Minimum direct gaps across crystals that contain oxygen

The table below lists the minimum direct gaps of 17 crystals that contain oxygen, calculated with WC in SIESTA. The structures were not relaxed with the method used for these calculations. They come from an earlier relaxation with PBE. Mean atomic masses were not computed in this study but derived from the formulas.

```
crystal	minimum direct gap (eV)	mean atomic mass (u)
Ba4Sn5PbO15 (P4/mmm)	0.8	63.60
Cs2TaNbO6 (Pmm2)	2.6	63.57
Ba2HfTiO6 (Fm-3m)	2.3	59.70
LiSn2BiO6 (P4/mmm)	2.2	54.93
LuScIn2O6 (P-3m1)	1.8	54.56
Ba2HfSi2O8 (P4bm)	4.5	49.02
LiTaO3 (Pnma)	2.4	47.18
BaCaZr2O6 (P4/mmm)	3.1	45.59
Sr2TiSnO6 (I4/m)	2.7	43.78
TaNbV2O10 (Pm)	1.7	38.27
MgZn7O8 (Pm)	1.1	38.12
ZrGeO4 (P4/nbm)	3.4	37.98
NaNbO3 (R-3)	4.0	32.78
HfSi3O8 (C2)	5.6	32.56
MgGa2O4 (spinel)	3.0	32.54
NaCuO2 (C2/m)	0.7	29.63
MgMn2O4 (Fddd)	1.0	28.31
```

HfSi3O8 has the largest minimum direct gap in the set, at 5.6 eV, while the smallest minimum direct gap belongs to NaCuO2, at 0.7 eV. The minimum direct gap and the mean atomic mass appear to vary independently here. If we split the table into crystals that contain hafnium and those that do not, the 3 in the first group have a mean minimum direct gap of 4.1 eV and the rest a mean of 2.2 eV.